**A table of density and volume per atom for crystals that contain aluminium**

Using VASP with PBE, the density and volume per atom were calculated for 8 crystals that contain aluminium. The table below shows what came out. Unlike the other columns, the mean atomic mass needs no calculation of this kind. We can work it out from the formula alone.

```
crystal   structure  mean atomic mass (u)  density (g/cm³)  volume per atom (Å³)
Y3AlN4        Pm-3m                 43.72             5.31                 13.67
AlH5          P-43m                  5.34             1.30                  6.83
TaAl4        P4/nbm                 57.78             5.19                 18.47
Al2As5         P4mm                 61.22             4.93                 20.63
Zr2AlSe4       Pmm2                 75.04             5.31                 23.46
AlGeSbH2      I-4m2                 44.68             4.86                 15.28
AlNi2         P-6m2                 48.12             6.43                 12.42
BeAl      NiAs type                 18.00             2.25                 13.26
```

As a rule, crystals with a larger volume per atom also have a higher mean atomic mass, though the rule does not hold in every case. We can see an exception when we compare Y3AlN4 with AlNi2. Y3AlN4 has the larger volume per atom (13.67 Å³ against 12.42 Å³), and yet its mean atomic mass of 43.72 u is lower than the 48.12 u of AlNi2. Of all the crystals in the table, Zr2AlSe4 has the largest volume per atom, at 23.46 Å³, and AlH5 has the smallest volume per atom, at 6.83 Å³.